Calculations with PBE in Quantum ESPRESSO give the formation energy and Fermi velocity of 15 crystals that contain tungsten, collected in the table.

| crystal | structure | formation energy (eV/atom) | mean Fermi velocity (×10⁵ m/s) |
|---|---|---|---|
| TiWCN | Pmm2 | -0.52 | 2.5 |
| TiNiRuW | P4mm | -0.15 | 2.7 |
| Mn2WSn | Heusler | 0.17 | 2.8 |
| TiW | P2_1/m | -0.02 | 3.2 |
| AgW3 | P2/m | 0.47 | 3.7 |
| TiCu2W | Pmm2 | 0.22 | 3.7 |
| ZrWN2 | P-3m1 | -0.77 | 3.8 |
| VWN2 | P4/mmm | -0.38 | 4.2 |
| VWN2 | P-6m2 | -0.72 | 4.3 |
| WSiC2 | P3m1 | 0.27 | 4.6 |
| WMoC2 | Imm2 | -0.20 | 5.3 |
| PtWMo2 | P4/mmm | -0.07 | 5.8 |
| NbW2Mo | P4mm | -0.07 | 7.4 |
| WMo3 | Cmmm | 0.00 | 7.4 |
| TaW2 | Fmmm | -0.07 | 7.5 |

The formation energy spans from -0.77 eV/atom for ZrWN2 to 0.47 eV/atom for AgW3. The Fermi velocity varies without a discernible dependence on the formation energy. Crystals that contain nitrogen, 4 in number, average -0.60 eV/atom in formation energy, while the rest average 0.05 eV/atom.